## Calculated mean nearest-neighbour distances of crystals of space group Cm

We calculated the mean nearest-neighbour distances of 8 crystals of space group Cm with PBEsol in VASP 6.6.1. The results are collected in the table below. Only the mean atomic mass does not come from the calculations. It is computed from the formula.

| crystal | mean nearest-neighbour distance (Å) | mean atomic mass (u) |
|---|---|---|
| Sn2Sb2Te4Se | 2.92 | 119 |
| GaIn5Sb6 | 2.77 | 115 |
| Hf2TaN3 | 2.23 | 97 |
| Cu3SbTe3S | 2.39 | 91 |
| Ta3Nb3C2N4 | 2.19 | 75 |
| AlGa3As2N2 | 2.07 | 52 |
| Si4Sn | 2.39 | 46 |
| GaB5As3N3 | 1.73 | 33 |

The largest mean nearest-neighbour distance in the table belongs to Sn2Sb2Te4Se (2.92 Å), and the smallest to GaB5As3N3 (1.73 Å). As a rule of thumb for this table, the larger the mean nearest-neighbour distance, the higher the mean atomic mass. Not every pair of crystals follows it. Compare Si4Sn and Ta3Nb3C2N4. Si4Sn has the larger mean nearest-neighbour distance, 2.39 Å against 2.19 Å. Its mean atomic mass, however, is lower: 46 u against 75 u.